Using the unnamed code at the r2SCAN level, we computed the maximum gap near the Fermi level, maximum atomic spin moment and distance to the site's neighbours of 7 point defects in crystals that contain sulfur. The table collects these results.

```
crystal    crystal structure                      defect  max. gap near the Fermi level (eV)  max. spin moment of an atom (μB)  mean distance to neighbours (Å)
ZnS                   P6_3mc  Rh-doped, cell of 32 atoms                                 0.6                               1.7                           2.3786
InS                     Pnnm  Mn-doped, cell of 32 atoms                                 1.0                               4.1                           2.5073
CaLa2S4                I-42d   P-doped, cell of 28 atoms                                 1.0                               0.5                           3.1218
Lu4S5O                    C2                       5% As                                 1.3                               0.4                           2.8246
BaS                rock salt                     12.5% N                                 1.3                               0.9                           3.0789
MgBe4Se4S               Imm2  Sb-doped, cell of 50 atoms                                 1.8                               0.2                           2.5595
ZnGa2S4                P-42m  Au-doped, cell of 28 atoms                                 1.9                               0.2                           2.4496
```

Crystals with a larger maximum gap near the Fermi level mostly have a smaller maximum atomic spin moment, although this is a tendency rather than a strict rule. The tendency does not hold for Mn-doped InS and Rh-doped ZnS. The maximum gap near the Fermi level of Mn-doped InS is larger, 1.0 eV against 0.6 eV, but its maximum atomic spin moment, 4.1 μB, is larger than that of Rh-doped ZnS, 1.7 μB. The maximum gap near the Fermi level ranges from 0.6 eV for Rh-doped ZnS to 1.9 eV for Au-doped ZnGa2S4.